Computed volume per atom and elastic constant C44 of crystals with the rock-salt structure

Listed below are 8 crystals with the rock-salt structure with their volume per atom and elastic constant C44, all calculated with PET-MAD-S 1.6 in UPET.

```
crystal  volume per atom (Å³)  C44 (GPa)
GaTe                     25.2         26
TiC                      10.3        170
AlN                       8.2        288
GaN                       9.4        219
NbGe                     18.0          8
AlAs                     18.3         43
SnP                      21.4         31
MgO                       9.3        158
```

Values of volume per atom range from 8.2 Å³ for AlN up to 25.2 Å³ for GaTe. In general, a higher elastic constant C44 goes with a smaller volume per atom in this table. SnP and NbGe run against this tendency: SnP has the higher elastic constant C44 of the two (31 GPa against 8 GPa), yet its volume per atom is larger (21.4 Å³ against 18.0 Å³).